The table below lists the lattice parameter c, volume per atom and formation energy of 6 crystals of space group Cmce, calculated with LDA in SIESTA.

| crystal | c (Å) | volume per atom (Å³) | formation energy (eV/atom) |
|---|---|---|---|
| PtGe2 | 5.97 | 17.216 | -0.30 |
| PdGe2 | 5.94 | 16.944 | -0.26 |
| NiGe2 | 5.68 | 14.457 | -0.21 |
| Li3InO2 | 6.39 | 12.667 | -1.46 |
| Ca2TaO4 | 5.35 | 12.649 | -3.40 |
| Ca2IrO4 | 5.24 | 12.045 | -2.57 |

On the whole, volume per atom increases along with lattice parameter c: where the lattice parameter c is larger, the volume per atom is usually larger too. An exception is found for Li3InO2 and PdGe2: Li3InO2 has the larger lattice parameter c of the two (6.39 Å against 5.94 Å), yet its volume per atom is smaller (12.667 Å³ against 16.944 Å³). In terms of lattice parameter c, Li3InO2 comes out on top with 6.39 Å, and Ca2IrO4 at the bottom with 5.24 Å.